The table lists the mean nearest-neighbour distance and effective electron mass of 11 crystals that contain potassium, calculated with PBE in VASP. No calculation is needed for the mean atomic mass, which follows from the composition given by the formula.

| crystal | mean nearest-neighbour distance (Å) | electron mass (mₑ) | mean atomic mass (u) |
|---|---|---|---|
| KTlI2 (P-3m1) | 3.5870 | 0.38 | 124.3 |
| K8Ag2Au2BiSb3 (Cm) | 3.1578 | 0.40 | 93.5 |
| K2CuSb (Cmcm) | 3.0614 | 0.42 | 65.9 |
| CsKSe3 (Cmc2_1) | 2.8455 | 0.58 | 81.8 |
| K2ZrZnS4 (F-43m) | 2.8309 | 0.50 | 45.4 |
| K3SbS4 (Cmc2_1) | 2.6900 | 0.57 | 45.9 |
| K2PdCl6 (Fm-3m) | 2.6031 | 0.73 | 44.1 |
| K6SO5 (P31m) | 2.1788 | 0.73 | 28.9 |
| KTa2AgO6 (P4/mmm) | 2.1687 | 0.41 | 60.5 |
| KMg3ZnAsO3 (Amm2) | 2.1219 | 0.13 | 33.4 |
| Cs2KScV2O8 (P3m1) | 2.0362 | 1.28 | 41.4 |

With 3.5870 Å, KTlI2 has the largest mean nearest-neighbour distance of all entries, whereas the mean nearest-neighbour distance of Cs2KScV2O8, 2.0362 Å, is the smallest. A higher mean atomic mass is, for most entries, accompanied by a larger mean nearest-neighbour distance. Compared with K2ZrZnS4, KTa2AgO6 combines a higher mean atomic mass (60.5 u versus 45.4 u) with a smaller mean nearest-neighbour distance (2.1687 Å versus 2.8309 Å), contrary to the tendency stated above. Cs2KScV2O8 and K6SO5 form another such case. With 41.4 u, Cs2KScV2O8 has a higher mean atomic mass than K6SO5 with 28.9 u, but its mean nearest-neighbour distance is smaller, at 2.0362 Å against 2.1788 Å.